Table of density of states near the Fermi level and formation energy, crystals of three elements

For 9 crystals of three elements, density of states near the Fermi level and formation energy were calculated with PBEsol, using GPAW. The results are tabulated below. Mean atomic mass follows directly from composition and needs no calculation.

```
crystal            mean atomic mass (u)  DOS within 0.2 eV of the Fermi level (states/eV per atom)  formation energy (eV/atom)
Al4CuAg (P4/mmm)                   46.6                                                       0.31                        0.06
Co2CuSn (Heusler)                  75.0                                                       0.85                        0.04
Cu2AgSn (Pmn2_1)                   88.4                                                       0.29                        0.01
FeCo2Ni (P4/mmm)                   58.1                                                       0.92                       -0.02
TiTaAl6 (P-6m2)                    48.8                                                       0.60                       -0.23
TaW2B6 (P6/mmm)                    68.2                                                       0.45                       -0.32
NaAuS2 (I4_1/amd)                  71.0                                                       0.27                       -0.40
LuCdGe (P6_3mc)                   120.0                                                       0.34                       -0.40
TaCo2Ir (P4/mmm)                  122.8                                                       0.80                       -0.41
```

No clear link between density of states near the Fermi level and formation energy appears in these data. Of all entries, FeCo2Ni shows the highest density of states near the Fermi level (0.92 states/eV per atom) and NaAuS2 the lowest (0.27 states/eV per atom). For the 3 crystals that contain cobalt, the mean density of states near the Fermi level comes to 0.86 states/eV per atom. The other crystals give 0.38 states/eV per atom.